The table below collects the outward shift of the neighbours and maximum shift of a host atom of 10 point defects in crystals that contain selenium, all of which were calculated at the PBE+D3(BJ) level with GPAW.

```
crystal    crystal structure                                                                                          defect  mean outward shift of neighbours (Å)  max. shift of a host atom (Å)
Bi4Se3                  R-3m  Bi vacancy (next to 3 Bi and 3 Se), +0.8% biaxial strain in the (0001) plane, cell of 27 atoms                                 -0.15                          0.288
Ga4Se3S                 Imm2                                                      Ga vacancy (site 1 of 4), cell of 31 atoms                                 -0.27                          1.345
MoSeS                   P3m1                                                      Se vacancy (site 4 of 4), cell of 35 atoms                                 -0.03                          0.043
Mo2TeSeS2               P3m1                                                      Mo vacancy (next to 6 S), cell of 23 atoms                                  0.04                          0.064
NbWSe2S2                P3m1                                                      Se vacancy (next to 3 W), cell of 23 atoms                                 -0.06                          0.067
Ga4TeSe3                P3m1                                                      Se vacancy (site 2 of 3), cell of 31 atoms                                 -0.18                          0.182
YGaSe3                  P3m1                                                                     Y vacancy, cell of 34 atoms                                 -0.24                          0.253
Ga8TeSe7                P3m1                                                      Ga vacancy (site 7 of 8), cell of 47 atoms                                 -0.62                          1.233
Mo2TeSe3                P3m1                                                      Se vacancy (site 1 of 3), cell of 23 atoms                                 -0.04                          0.043
W2Se3S                  P3m1                                                      W vacancy (next to 6 Se), cell of 23 atoms                                 -0.06                          0.065
```

Of the crystals in the table, the Mo vacancy in Mo2TeSeS2 has the largest outward shift of the neighbours, at 0.04 Å, while the Ga vacancy in Ga8TeSe7 has the smallest, at -0.62 Å. Taken together, the entries show the maximum shift of a host atom falling as the outward shift of the neighbours grows in most cases, so that a larger outward shift of the neighbours mostly goes with a smaller maximum shift of a host atom. One pair that goes against it is the Mo vacancy in Mo2TeSeS2 and the Se vacancy in Mo2TeSe3. Although the Mo vacancy in Mo2TeSeS2 has the larger outward shift of the neighbours, 0.04 Å compared with -0.04 Å, its maximum shift of a host atom of 0.064 Å is larger than the 0.043 Å of the Se vacancy in Mo2TeSe3. For the 4 crystals that contain gallium, the mean outward shift of the neighbours comes to -0.33 Å, and for the remaining crystals to -0.05 Å.